**Crystals of space group Pm that contain platinum: calculated density of states near the Fermi level and lattice parameter b**

For 11 crystals of space group Pm that contain platinum we calculated the density of states near the Fermi level and lattice parameter b with RPBE, using SIESTA 5.4.2, and the results are collected in the table below.

```
crystal,DOS within 0.2 eV of the Fermi level (states/eV per atom),b (Å)
Al3Ga3Ni2Pt2,0.2,4.205
PtIrSi,0.6,3.795
Ti3PtSi4,0.6,3.739
Pd4PtRuSi3,0.4,3.674
Pt4Si3Ge,0.3,3.665
PdPtSi,0.2,3.592
NiPtSi,0.3,3.552
CoPd4PtSi3,0.4,3.471
NiPd4PtSi3,0.3,3.464
Co2Pt2Si3Ge,0.3,3.423
Co2Ni2PtSi3,0.7,2.772
```

Sorting the crystals by lattice parameter b gives no clear ordering of the density of states near the Fermi level. For the 3 crystals that contain cobalt, the mean lattice parameter b comes to 3.222 Å, and for the rest it comes to 3.711 Å.